# Calculated minimum direct gaps for crystals that contain strontium

Calculations with PBE in FLEUR gave the minimum direct gaps of the 16 crystals that contain strontium listed here. Before these calculations, all structures had been relaxed using PBEsol. The mean atomic mass was not a calculated result. It followed directly from the chemical formula.

```
crystal            structure  minimum direct gap (eV)  mean atomic mass (u)
SrZr2PbO6              Fm-3m                     3.17                  57.3
Sr2HfTiO6               P4/m                     2.72                  49.8
SrGaSiH                 P3m1                     1.23                  46.6
SrCaTi2O6               Cmcm                     2.17                  31.9
SrBi2O6                P-31m                     1.61                  66.8
Sr2ZrGeO6              Fm-3m                     4.36                  43.5
Sr3Hf2O7              I4/mmm                     3.84                  61.0
BaSrHfTiO6             F-43m                     2.55                  54.7
CsSrBr3     cubic perovskite                     4.53                  92.0
Sr2HfSnO6               I4/m                     4.28                  56.8
SrZrSeO2              P4/mmm                     2.30                  58.0
SrZrAl2O6                R32                     3.62                  32.9
Sr4PtO6                 R-3c                     2.29                  58.3
BaSrHf2O6             P4/mmm                     3.82                  67.8
SrCaO2                P4/mmm                     1.06                  39.9
Sr3GeSe4               Pm-3m                     1.03                  81.4
```

Of the crystals listed, CsSrBr3 had the largest minimum direct gap, 4.53 eV, and Sr3GeSe4 had the smallest minimum direct gap, 1.03 eV. In these data, the minimum direct gap did not follow the mean atomic mass in any recognisable way.